**Computed band gap, mean nearest-neighbour distance and ionisation energy of films with (11-20) faces that contain phosphorus**

For 14 films with (11-20) faces that contain phosphorus, the band gap, mean nearest-neighbour distance and ionisation energy given here were computed with PBE, using GPAW.

| crystal | crystal structure | film | band gap (eV) | mean nearest-neighbour distance (Å) | ionisation energy (eV) |
|---|---|---|---|---|---|
| AlIn2P3(11-20) | P3m1 | 4.1 Å | 2.00 | 2.41 | 5.64 |
| AlGa2AsP2(11-20) | P3m1 | 3.9 Å | 1.94 | 2.35 | 5.64 |
| Ga3As2P(11-20) | P3m1 | 3.9 Å | 1.75 | 2.39 | 5.37 |
| Al2PN(11-20) | P3m1 | 5.2 Å | 1.41 | 1.98 | 5.39 |
| AlIn2AsP2(11-20) | P3m1 | 8.3 Å | 1.40 | 2.47 | 5.31 |
| Al3AsP2(11-20) | P3m1 | 7.9 Å | 1.30 | 2.37 | 5.60 |
| Al2AsP(11-20) | R3m | 7.9 Å | 1.28 | 2.38 | 5.55 |
| Al3As2P(11-20) | P3m1 | 8.0 Å | 1.23 | 2.41 | 5.48 |
| Ga2AsP(11-20) | R3m | 7.8 Å | 1.22 | 2.40 | 5.18 |
| Al3SbAsP(11-20) | P3m1 | 8.2 Å | 0.94 | 2.45 | 5.15 |
| BaAl2P2(11-20) | P6_3/mmc | 4.0 Å | 0.93 | 2.48 | 3.18 |
| Li4CdP2(11-20) | R-3m | 6.6 Å | 0.92 | 2.44 | 4.19 |
| In2SbP(11-20) | – | 9 Å, Sb at the surface | 0.86 | 2.64 | 4.87 |
| K4ZnP2(11-20) | R-3m | 5.7 Å | 0.54 | 2.77 | 2.10 |

Sorting the table by ionisation energy shows the mean nearest-neighbour distance changing in the opposite direction in most cases, if not in all. Not every pair follows it, however. For AlIn2P3(11-20) the ionisation energy is 5.64 eV and for Al2PN(11-20) it is 5.39 eV, so AlIn2P3(11-20) has the higher ionisation energy, but its mean nearest-neighbour distance of 2.41 Å is larger than the 1.98 Å found for Al2PN(11-20).